## Calculated transverse speed of sound, effective hole mass, lattice parameter a and Young's modulus of crystals of space group P-43m that contain antimony

For 6 crystals of space group P-43m that contain antimony we give the transverse speed of sound, effective hole mass, lattice parameter a and Young's modulus. All values were computed with PBEsol using Quantum ESPRESSO 7.5.

```
crystal	transverse speed of sound (km/s)	hole mass (mₑ)	a (Å)	Young's modulus (GPa)
Y3ScPt4Sb4	2.382	0.1	6.47	141.97
Nb4Fe4SbAs3	3.413	0.9	5.70	252.95
Al4Sb3As	2.746	0.2	6.04	79.59
YSc3Pt4Sb4	2.457	0.2	6.36	150.25
Al4Sb3P	2.873	0.2	5.98	82.42
Nb4Fe4Sb3As	3.227	1.2	5.83	233.62
```

Ranking the crystals by lattice parameter a gives the ranking by transverse speed of sound turned upside down.

Calculations of this sort leave open whether all these crystals can be made. Some have so far existed only on paper.